**Table of defect formation energy, outward shift of the neighbours and density of states near the Fermi level for silicon vacancies**

Calculated with r2SCAN in VASP: defect formation energy, outward shift of the neighbours and density of states near the Fermi level for 10 silicon vacancies.

```
crystal     crystal structure                                                      defect  defect formation energy (eV)  mean outward shift of neighbours (Å)  DOS within 0.4 eV of the Fermi level (states/eV per atom)
Cd3Os4Si3                C2/m  Si vacancy (next to 2 Cd, 5 Os and 5 Si), cell of 29 atoms                         2.424                                -0.068                                                        0.6
HfTi2TaSi8                 Pm                  Si vacancy (site 2 of 8), cell of 23 atoms                         0.142                                -0.053                                                        0.3
TiWSi4                   F222   Si vacancy (next to 5 Si, 3 Ti and 2 W), cell of 35 atoms                         1.407                                -0.040                                                        0.3
TaSi2                  P6_222                                Si vacancy, cell of 26 atoms                         1.436                                -0.032                                                        0.3
Ru5Si3                   Pbam                 Si vacancy (13-fold site), cell of 31 atoms                         3.545                                -0.030                                                        0.7
PdPtSi                  I-4m2                                Si vacancy, cell of 23 atoms                         1.994                                -0.027                                                        0.3
W3MoSi7Ge                  Pm                  Si vacancy (site 6 of 7), cell of 23 atoms                         2.881                                -0.018                                                        0.4
Hf3Si2                 P4/mbm                                Si vacancy, cell of 29 atoms                         1.486                                 0.001                                                        0.7
FePdSi4                  R-3m                  Si vacancy (7-fold site), cell of 23 atoms                         1.348                                 0.005                                                        0.4
Si4GeC3                    Pm                  Si vacancy (site 4 of 8), cell of 31 atoms                         0.918                                 0.191                                                        0.1
```

Defect formation energy spans from 0.142 eV for the Si vacancy in HfTi2TaSi8 to 3.545 eV for the Si vacancy in Ru5Si3. On the whole, density of states near the Fermi level follows defect formation energy: the higher the defect formation energy, the higher the density of states near the Fermi level, with exceptions. Compare the Si vacancy in PdPtSi and the Si vacancy in FePdSi4. The Si vacancy in PdPtSi has a higher defect formation energy (1.994 eV vs 1.348 eV), but its density of states near the Fermi level is lower: 0.3 states/eV per atom vs 0.4 states/eV per atom. The defects are neutral. Their energies are for atoms exchanged with the pure elements.